Crystals that contain potassium: band gaps

For 14 crystals that contain potassium, the band gaps below were calculated with HSEsol in VASP 6.6.1. The structures were relaxed beforehand with PBE. Mean atomic masses are taken from the formula and were not calculated.

| crystal | structure | band gap (eV) | mean atomic mass (u) |
|---|---|---|---|
| KCl | rock salt | 6.24 | 37.3 |
| K2SiO3 | C2/c | 4.23 | 25.7 |
| K3Cr2AgO8 | P-3m1 | 3.58 | 32.7 |
| KYS2 | R-3m | 3.26 | 48.0 |
| KYTi2O6 | P4/mmm | 3.04 | 32.0 |
| KLiTiN2 | P-4m2 | 2.83 | 24.4 |
| K3NaTe2 | P-4m2 | 2.73 | 65.9 |
| KNa3Te2 | P-4m2 | 2.65 | 60.5 |
| RbKSeBr6 | I-4m2 | 2.57 | 75.9 |
| K2Na2GeSe4 | Fddd | 2.33 | 57.0 |
| KCuHgI4 | P222 | 2.04 | 115.8 |
| KBiS2 | R-3m | 2.00 | 78.0 |
| K4PbTeC | R3m | 1.85 | 71.9 |
| K2SnI3Br3 | Fmm2 | 1.20 | 90.8 |

Crystals with a higher mean atomic mass mostly have a smaller band gap. One exception: KCl has a higher mean atomic mass than KLiTiN2 (37.3 u against 24.4 u), while its band gap is larger (6.24 eV against 2.83 eV). The band gap is largest for KCl (6.24 eV) and smallest for K2SnI3Br3 (1.20 eV).